### Outward shift of the neighbours, maximum shift of a host atom and defect formation energy across oxygen vacancies

This brief covers 14 oxygen vacancies. The outward shift of the neighbours, maximum shift of a host atom and defect formation energy in the table come from my SevenNet-l3i5+D3(BJ) calculations in SevenNet.

```
crystal	crystal structure	defect	mean outward shift of neighbours (Å)	max. shift of a host atom (Å)	defect formation energy (eV)
LiMg6GaO8	P4/mmm	O vacancy (next to 6 Mg), cell of 31 atoms	0.01	0.036	7.4
ZrHf3O8	Pmmm	O vacancy (site 1 of 4), cell of 23 atoms	0.00	0.053	7.0
ZrHfO4	P-4m2	O vacancy (next to 2 Hf), cell of 23 atoms	-0.05	0.094	6.4
Zr3HfO8	I-42m	O vacancy (next to 1 Hf and 1 Zr), cell of 23 atoms	-0.07	0.119	6.1
La2LuY3O9	P3m1	O vacancy (site 6 of 9), cell of 44 atoms	0.01	0.171	6.7
La2Ti2SiO9	C2/m	O vacancy (site 7 of 7), cell of 27 atoms	0.15	0.177	5.8
MgZn2O3	P3m1	O vacancy (site 5 of 6), cell of 35 atoms	-0.21	0.257	4.6
Al2O3	R-3c	O vacancy, cell of 39 atoms	-0.10	0.265	8.1
SiSn3O8	Cmmm	O vacancy (next to 3 Sn), cell of 23 atoms	-0.16	0.279	4.4
Zn3CdO4	P3m1	O vacancy (site 1 of 4), cell of 31 atoms	-0.16	0.373	4.2
MgSnO2	P2_1/m	O vacancy (next to 3 Mg and 1 Sn), cell of 31 atoms	0.19	0.424	4.6
Zr2N2O	P2_1/m	O vacancy, cell of 39 atoms	-0.06	0.470	4.0
ZrTi3O8	P1	O vacancy (site 8 of 8), cell of 23 atoms	0.09	0.520	5.3
SiO2	I-42d	O vacancy, cell of 23 atoms	-0.31	0.675	5.2
```

Where the maximum shift of a host atom is larger, the defect formation energy is usually lower. The O vacancy in Al2O3 and the O vacancy in ZrHfO4 do not fit the tendency. With 0.265 Å against 0.094 Å, the O vacancy in Al2O3 has the larger maximum shift of a host atom, while its defect formation energy of 8.1 eV is higher than the 6.4 eV of the O vacancy in ZrHfO4.

I treat the defects as neutral, with energies for exchange of atoms with the pure elements.